Table: surface energy, maximum atomic spin moment and work function, films that contain chromium

Calculated surface energy, maximum atomic spin moment and work function for 12 films that contain chromium (PBEsol, GPAW).

```json
[
  {"crystal": "Cr2SbTe(11-20)", "crystal structure": "P-6m2", "film": "4.0 Å", "surface energy (J/m²)": 0.69, "max. spin moment of an atom (μB)": 3.0, "work function (eV)": 4.55},
  {"crystal": "Cr3Se4(001)", "crystal structure": "C2/m", "film": "11.2 Å", "surface energy (J/m²)": 1.23, "max. spin moment of an atom (μB)": 3.2, "work function (eV)": 4.85},
  {"crystal": "Nb2MnCrP2(100)", "crystal structure": "Pmn2_1", "film": "5.3 Å", "surface energy (J/m²)": 2.81, "max. spin moment of an atom (μB)": 2.6, "work function (eV)": 4.34},
  {"crystal": "CrFeSi2(001)", "crystal structure": "P2_1", "film": "9.0 Å", "surface energy (J/m²)": 2.99, "max. spin moment of an atom (μB)": 1.7, "work function (eV)": 4.75},
  {"crystal": "NaCrSe2(11-20)", "crystal structure": "R-3m", "film": "7.4 Å", "surface energy (J/m²)": 0.74, "max. spin moment of an atom (μB)": 2.8, "work function (eV)": 4.07},
  {"crystal": "CrGeTe2(001)", "crystal structure": "Pnnm", "film": "4.0 Å", "surface energy (J/m²)": 0.34, "max. spin moment of an atom (μB)": 3.4, "work function (eV)": 4.29},
  {"crystal": "Cr2AlB2(100)", "crystal structure": "Cmmm", "film": "7.3 Å", "surface energy (J/m²)": 3.66, "max. spin moment of an atom (μB)": 1.9, "work function (eV)": 4.28},
  {"crystal": "TaCrO4(100)", "crystal structure": "Cmmm", "film": "9.7 Å", "surface energy (J/m²)": 1.73, "max. spin moment of an atom (μB)": 2.9, "work function (eV)": 4.82},
  {"crystal": "CrCuSe2(11-20)", "crystal structure": "R3m", "film": "7.4 Å", "surface energy (J/m²)": 0.57, "max. spin moment of an atom (μB)": 2.9, "work function (eV)": 4.80},
  {"crystal": "CrCdTe2(010)", "crystal structure": "R3m", "film": "6.7 Å", "surface energy (J/m²)": 0.37, "max. spin moment of an atom (μB)": 3.5, "work function (eV)": 4.57},
  {"crystal": "CrCo2Si(110)", "crystal structure": "Heusler", "film": "7.9 Å", "surface energy (J/m²)": 2.44, "max. spin moment of an atom (μB)": 2.4, "work function (eV)": 4.85},
  {"crystal": "CrFeSb2(10-10)", "crystal structure": "P-3m1", "film": "3.4 Å", "surface energy (J/m²)": 1.25, "max. spin moment of an atom (μB)": 3.0, "work function (eV)": 4.77}
]
```

- Range of surface energy: from 0.34 J/m² for CrGeTe2(001) up to 3.66 J/m² for Cr2AlB2(100).
- Most crystals with a larger maximum atomic spin moment have a lower surface energy, but the trend is not strict.
- Against the trend, Cr3Se4(001) has a surface energy of 1.23 J/m², higher than the 0.57 J/m² of CrCuSe2(11-20), even though its maximum atomic spin moment of 3.2 μB is larger than the 2.9 μB of CrCuSe2(11-20).
- The 3 crystals that contain tellurium have a mean surface energy of 0.47 J/m², the others one of 1.94 J/m².